# Crystals with the zinc-blende structure: band gap, effective hole mass and effective electron mass

Calculated band gap, effective hole mass and effective electron mass for 6 crystals with the zinc-blende structure. Method AM05, program Elk 10.4.9. Structures relaxed beforehand with r2SCAN. Mean atomic mass is not a calculated result. It follows from the formula.

| crystal | band gap (eV) | mean atomic mass (u) | hole mass (mₑ) | electron mass (mₑ) |
|---|---|---|---|---|
| AlP | 1.53 | 29.0 | 0.347 | 0.3 |
| AlAs | 1.42 | 51.0 | 0.237 | 0.3 |
| AlSb | 1.23 | 74.4 | 0.174 | 0.3 |
| CuI | 1.17 | 95.2 | 0.400 | 0.1 |
| CuCl | 0.62 | 49.5 | 0.789 | 0.2 |
| CuBr | 0.49 | 71.7 | 0.431 | 0.1 |

Crystals with a larger effective hole mass mostly have a smaller effective electron mass. CuCl and CuI go against the trend. Effective hole mass: 0.789 mₑ and 0.400 mₑ. Effective electron mass: 0.2 mₑ and 0.1 mₑ, so the effective electron mass of CuCl is larger. The 3 crystals that contain copper average 0.540 mₑ in effective hole mass. The others average 0.253 mₑ.